**A computational survey of net spin moment per atom and band gap on the k-point mesh in crystals of four elements**

I calculated the net spin moment per atom and band gap on the k-point mesh of 16 crystals of four elements with PBE+U in VASP 6.6.1 and list the results in the table below. A gap below 0.1 eV counts as zero. Note on the mass column: these values follow from the formulas and were not computed.

```
crystal       structure  mean atomic mass (u)  net moment per atom (μB)  gap on the k-point mesh (eV)
Sr2Eu2Pd7Sn9      P-4m2                 114.6                     0.709                          0.00
Rb2VTlO4         P2_1/m                  61.3                     0.000                          3.38
Ba2SrCo3O6       P6_322                  52.9                     0.000                          1.40
Rb2InFeF6         Fm-3m                  45.6                     0.000                          1.94
SrTa2V2O11         R-3m                  45.5                     0.000                          2.66
KHf2FeF11            Cm                  44.1                     0.267                          4.64
VZn4InO7       P6_3/mmc                  41.5                     0.154                          0.11
Eu2MgB2O6          R-3m                  40.5                     1.273                          2.29
Ba2CrP2O9        P2_1/m                  38.0                     0.143                          0.36
Sr4Cr6MoO16          C2                  37.6                     0.000                          1.39
Ca3CrInO6          R-3c                  34.8                     0.000                          2.54
NaCdFeF6           P321                  33.9                     0.556                          3.81
Mg4Ni6SbO12          P1                  33.2                     0.043                          0.41
MgCrAgF6           P321                  33.1                     0.333                          1.99
VMnZn2F10        P2_1/c                  30.5                     0.429                          0.59
Ca6MnFe3O12          C2                  29.8                     0.045                          1.00
```

Among the crystals, 3 contain magnesium. Their mean net spin moment per atom is 0.550 μB, compared with 0.177 μB for the others. Within this table, the net spin moment per atom and the mean atomic mass appear to be unrelated. The calculations say nothing about whether each of these crystals can be produced, and some have so far only been described on paper.